Computed density and lattice parameter a of crystals of the Cu3Au type

Calculated here with PBE in VASP: density and lattice parameter a of 17 crystals of the Cu3Au type, one row per crystal. The column for mean atomic mass is fixed by each formula and was not calculated. PBE usually gives volumes slightly larger than measured, and so densities slightly too low.

| crystal | density (g/cm³) | mean atomic mass (u) | a (Å) |
|---|---|---|---|
| Li3H | 0.6 | 5.5 | 3.86 |
| B3P | 3.4 | 15.9 | 3.13 |
| Mg3C | 2.3 | 21.2 | 3.93 |
| Si3C | 3.2 | 24.1 | 3.68 |
| Si3P | 3.3 | 28.8 | 3.89 |
| SnH3 | 5.4 | 30.4 | 3.34 |
| CuP3 | 4.5 | 39.1 | 3.85 |
| PtH3 | 12.7 | 49.5 | 2.96 |
| Cu3Mo | 8.9 | 71.6 | 3.76 |
| AsSe3 | 6.4 | 78.0 | 4.33 |
| Ag3B | 9.0 | 83.6 | 3.95 |
| Cs3Al | 2.7 | 106.4 | 6.42 |
| InAg3 | 9.5 | 109.6 | 4.24 |
| Hf3B | 13.0 | 136.6 | 4.12 |
| Ta3N | 14.7 | 139.2 | 3.97 |
| TiPt3 | 17.1 | 158.3 | 3.95 |
| Tl3Pd | 11.8 | 179.9 | 4.66 |

Of all entries, Cs3Al comes out with the largest lattice parameter a (6.42 Å) and PtH3 with the smallest lattice parameter a (2.96 Å). As a rule, though with exceptions, the lattice parameter a is larger in crystals whose mean atomic mass is higher. Not every pair follows the tendency. The mean atomic mass of PtH3 is higher than that of Li3H (49.5 u versus 5.5 u), while its lattice parameter a of 2.96 Å is smaller than the 3.86 Å of Li3H.